Overview of crystals of space group Pmmn that contain carbon with calculated formation energy, density and lattice parameter a

This table gives calculated values, not measured ones: the formation energy, density and lattice parameter a of 9 crystals of space group Pmmn that contain carbon, obtained with PET-OMat-S in UPET 0.3.1. The mean atomic mass in the table follows from the formula and is not a calculated result.

```
crystal    formation energy (eV/atom)  mean atomic mass (u)  density (g/cm³)  a (Å)
Ti2SiC                        −0.5965                  34.0              4.2  2.995
Ti2CN                         −1.3658                  30.4              5.1  3.036
Nb2SiC                        −0.3231                  56.5              6.5  3.114
ZrTiC2                        −0.8285                  40.8              5.8  3.203
ZrHfNbCN2                     −1.3121                  67.1              9.4  3.231
Hf2SiC                        −0.6768                  99.3             10.5  3.236
Zr2CN                         −1.4174                  52.1              6.9  3.295
Zr2SiC                        −0.6880                  55.6              5.7  3.295
ZrHfC2                        −0.9591                  73.4              9.5  3.308
```

Ranking the crystals by density and by lattice parameter a gives broadly similar orders, with a higher density usually meaning a larger lattice parameter a. Counter to this tendency, the lattice parameter a of ZrHfNbCN2 (3.231 Å) is smaller than that of Zr2SiC (3.295 Å), even though the density of ZrHfNbCN2 is higher (9.4 g/cm³ vs 5.7 g/cm³). With only one element exchanged down its group, the lattice parameter a changes direction along the way: Ti2SiC 2.995 Å, Zr2SiC 3.295 Å, Hf2SiC 3.236 Å.